Listed here are 8 crystals of space group P4mm together with their band gaps, which were computed with LDA using Elk 10.4.9. Each structure entered these calculations after a prior relaxation with PBEsol. The column of mean atomic masses is taken from the formulas and does not come from the calculations.

\begin{tabular}{lrr}
\hline
crystal & band gap (eV) & mean atomic mass (u) \\
\hline
BaTiO3 & 1.792 & 46.64 \\
NaLiCu2Se2 & 0.233 & 52.49 \\
SrHfO3 & 3.654 & 62.82 \\
NaInBrCl & 1.999 & 63.29 \\
NaLiAg2Se2 & 0.000 & 67.27 \\
NbAlCoRu & 0.000 & 69.97 \\
NaLiAu2Se2 & 0.000 & 96.97 \\
HfTiZnPd & 0.000 & 99.54 \\
\hline
\end{tabular}

- There is a general tendency for the mean atomic mass to be lower in crystals whose band gap is larger.
- SrHfO3 and BaTiO3 go against this: SrHfO3 has the larger band gap of the two (3.654 eV against 1.792 eV), yet its mean atomic mass is higher (62.82 u against 46.64 u).
- NaInBrCl and NaLiCu2Se2 likewise depart from the tendency, since NaInBrCl has the larger band gap (1.999 eV versus 0.233 eV) while its mean atomic mass of 63.29 u is higher than the 52.49 u found for NaLiCu2Se2.
- A mean band gap of 0.078 eV is found for the 3 crystals that contain selenium, against 1.489 eV for all other entries.

Calculations with LDA usually give band gaps that are smaller than measured.